## Computed mean nearest-neighbour distance and density of states near the Fermi level across crystals of four elements

Here we look at 14 crystals of four elements. Their mean nearest-neighbour distance and density of states near the Fermi level were calculated in VASP with PBE, and the table below shows the results. The mean atomic mass in the table is not a result of the calculations, since it follows directly from the chemical formula.

| crystal | structure | mean nearest-neighbour distance (Å) | mean atomic mass (u) | DOS within 0.2 eV of the Fermi level (states/eV per atom) |
|---|---|---|---|---|
| V3Co2NiSi3 | P3m1 | 2.336 | 45.96 | 0.535 |
| Li3Ag3AsN | P3m1 | 2.406 | 54.17 | 0.127 |
| In2CdSnO6 | P-6m2 | 2.101 | 55.68 | 0.101 |
| AlGa2AuP4 | Pm | 2.376 | 60.91 | 0.317 |
| MgCdSn2S4 | Cmmm | 2.772 | 62.80 | 0.140 |
| AlSb2AsP2 | P3m1 | 2.526 | 67.90 | 0.085 |
| BaFe2AsP | I4mm | 2.463 | 70.98 | 0.583 |
| ZnCdFeNi | Pmm2 | 2.627 | 73.08 | 0.621 |
| AlInCoRu | P4mm | 2.602 | 75.45 | 0.734 |
| CoNiCu4Sn2 | Amm2 | 2.577 | 76.15 | 0.572 |
| Y2MgAg2Sn | P3m1 | 2.907 | 89.43 | 0.858 |
| ZrHfCuP | P2_1/m | 2.522 | 91.06 | 0.656 |
| Ag3Au2PdSn2 | Pm | 2.923 | 132.67 | 0.300 |
| HfCdAu2Sn2 | R3m | 2.819 | 153.71 | 0.242 |

As for the mean nearest-neighbour distance, the two ends of the range are marked by Ag3Au2PdSn2 with 2.923 Å and by In2CdSnO6 with 2.101 Å. If you plot the mean atomic mass against the mean nearest-neighbour distance, most points follow a rising trend, so a larger mean nearest-neighbour distance usually means a higher mean atomic mass.

Contrary to this tendency, MgCdSn2S4 has a larger mean nearest-neighbour distance than ZrHfCuP (2.772 Å against 2.522 Å), while its mean atomic mass is lower (62.80 u against 91.06 u). With mean nearest-neighbour distances of 2.907 Å and 2.923 Å, Y2MgAg2Sn and Ag3Au2PdSn2 are practically alike in this respect, but their mean atomic masses of 89.43 u and 132.67 u are clearly apart.